## Calculated band gaps of crystals that contain sulfur

The table lists the band gaps of 6 crystals that contain sulfur, calculated with r2SCAN in GPAW. Unlike the other columns, the mean atomic mass follows from the chemical formula rather than from calculation.

\begin{tabular}{lrr}
\hline
crystal & mean atomic mass (u) & band gap (eV) \\
\hline
PbS (Cmcm) & 119.63 & 1.58 \\
Na2S (antifluorite) & 26.01 & 3.02 \\
MoSeS (P-3m1) & 68.99 & 1.09 \\
ZrSeS (P3m1) & 67.42 & 1.05 \\
ZrS2 (CdI2 type) & 51.78 & 1.37 \\
SnSeS (P3m1) & 76.58 & 1.35 \\
\hline
\end{tabular}

No clear relation between band gap and mean atomic mass is apparent in this set. The band gap ranges from 1.05 eV for ZrSeS to 3.02 eV for Na2S. Averaged over the 3 crystals that contain selenium, the band gap is 1.16 eV. The other crystals average 1.99 eV.